Calculated effective electron mass and band gap of crystals that contain antimony

I run r2SCAN+rVV10 calculations in VASP for 6 crystals that contain antimony, and the table shows the resulting effective electron mass and band gap. The structures come from an earlier relaxation with r2SCAN, not with the method used here. The mean atomic mass is taken from the formula, not from the calculations.

| crystal | structure | mean atomic mass (u) | electron mass (mₑ) | band gap (eV) |
|---|---|---|---|---|
| Sr3Sb4 | Fdd2 | 107.1 | 0.247 | 0.484 |
| Ga3SbN4 | Cm | 48.4 | 0.352 | 0.560 |
| BiSbTe2S | Cm | 123.6 | 0.167 | 0.710 |
| Sr4Sb2O | I4/mmm | 87.1 | 0.237 | 1.295 |
| FeSbO3 | R3m | 45.1 | 2.709 | 1.741 |
| KSbO3 | R-3 | 41.8 | 0.438 | 3.498 |

The band gap and the mean atomic mass mostly run against each other. A larger band gap usually comes with a lower mean atomic mass. BiSbTe2S and Sr3Sb4 go against this: BiSbTe2S has the larger band gap (0.710 eV against 0.484 eV), yet its mean atomic mass is higher, 123.6 u against 107.1 u.